# Elastic constant C11, elastic constant C13, Young's modulus and volume per atom computed for crystals that contain manganese

We calculate the elastic constant C11, elastic constant C13, Young's modulus and volume per atom of 12 crystals that contain manganese with MACE-MPA-0 in MACE, and the following table reports the results.

```
crystal,structure,C11 (GPa),C13 (GPa),Young's modulus (GPa),volume per atom (Å³)
TaMnB4,R3m,517.62,148.9,456.5,8.8
Mn2GaCo4Si,R-3m,353.87,86.1,256.8,11.4
Ba2TiMnO6,P4/mmm,283.01,100.7,232.6,12.9
Mn3Co3AsP2,P-62m,230.05,97.5,178.5,12.0
Zr5Mn5Si6,P31m,175.80,70.6,141.2,16.0
MnFe2Pt,P-6m2,245.19,63.5,135.2,12.7
MgMn2GaNi4,R-3m,254.37,66.1,117.8,12.7
MnCuP,P-62m,114.67,38.6,101.8,12.6
Mn3Al5CdCu3,P4mm,164.27,105.6,92.2,13.6
MnPtAs,P4_2/mmc,162.47,103.9,70.0,18.4
Mg2Mn3AlSe8,R-3m,90.98,38.7,45.7,23.1
Mn2HgS3,P3m1,63.04,24.1,30.8,24.0
```

For the elastic constant C11, TaMnB4 marks the upper end of the table at 517.62 GPa, and Mn2HgS3 marks the lower end at 63.04 GPa. On the whole, the Young's modulus grows with the elastic constant C11, although the trend admits exceptions. MgMn2GaNi4 and Mn3Co3AsP2 depart from the trend. With an elastic constant C11 of 254.37 GPa, MgMn2GaNi4 exceeds Mn3Co3AsP2 (230.05 GPa), yet the Young's modulus of MgMn2GaNi4, 117.8 GPa, is lower than that of Mn3Co3AsP2, 178.5 GPa.

Whether every crystal considered here can be made lies beyond what such calculations show. A few exist only on paper.